Results for crystals of space group P3m1 that contain bromine: density, lattice parameter a and formation energy

The density, lattice parameter a and formation energy of 9 crystals of space group P3m1 that contain bromine were computed at the rev-vdW-DF2 level with VASP. The table below collects the results. Mean atomic masses were taken from the formulas and did not come from the calculations.

\begin{tabular}{lrrrr}
\hline
crystal & density (g/cm³) & mean atomic mass (u) & a (Å) & formation energy (eV/atom) \\
\hline
Ca3SnBr8 & 3.72 & 73.18 & 4.2464 & -1.999 \\
PdBrCl & 5.51 & 73.92 & 3.7454 & -0.378 \\
Ga2PBr & 3.70 & 62.58 & 3.9112 & -0.277 \\
CrAsBr & 5.25 & 68.94 & 3.6346 & -0.224 \\
GaInSbBr & 5.00 & 96.55 & 3.7904 & -0.215 \\
SiSbBr & 4.77 & 76.58 & 3.9894 & -0.013 \\
CdSiAsBr & 4.44 & 73.83 & 4.3291 & 0.089 \\
Sb4BrN & 6.40 & 96.83 & 3.8158 & 0.173 \\
AuBBrN & 7.67 & 75.42 & 3.4357 & 0.657 \\
\hline
\end{tabular}

- As a tendency, the density was lower for crystals with a larger lattice parameter a.
- CdSiAsBr was an exception when compared with Ga2PBr. Its lattice parameter a was larger, 4.3291 Å against 3.9112 Å, and yet its density was higher, 4.44 g/cm³ against 3.70 g/cm³.
- At 4.3291 Å, CdSiAsBr showed the largest lattice parameter a of the table. AuBBrN showed the smallest lattice parameter a, at 3.4357 Å.